Table of band gap and density for crystals of space group P1 that contain oxygen

I calculated the band gap and density for 8 crystals of space group P1 that contain oxygen with PBE, using VASP, and list the results below. Note on the table: the mean atomic mass is taken from the formula and is not a calculated quantity.

| crystal | band gap (eV) | mean atomic mass (u) | density (g/cm³) |
|---|---|---|---|
| Be4Cd4Te5O3 | 1.5 | 73 | 4.3 |
| NaLaMnMoO6 | 0.8 | 41 | 4.6 |
| H11NO4 | 4.5 | 6 | 0.9 |
| BO2 | 0.0 | 14 | 2.2 |
| Al2O3 | 3.3 | 20 | 2.7 |
| Bi3O | 0.0 | 161 | 8.6 |
| Ga2O3 | 1.5 | 37 | 6.0 |
| Al8O11 | 3.6 | 21 | 3.7 |

I see a general tendency for density and mean atomic mass to increase together. Ga2O3 and Be4Cd4Te5O3 go against this: Ga2O3 has the higher density of the two (6.0 g/cm³ against 4.3 g/cm³), yet its mean atomic mass is lower (37 u against 73 u). I attribute the lower density of Be4Cd4Te5O3 to the room its atoms take up: the volume per atom is 28.16 Å³ for Be4Cd4Te5O3 and 10.44 Å³ for Ga2O3. Density is the mean atomic mass over the volume per atom, so this difference outweighs the heavier atoms of Be4Cd4Te5O3. At the top end of density is Bi3O with 8.6 g/cm³. At the bottom end is H11NO4 with 0.9 g/cm³.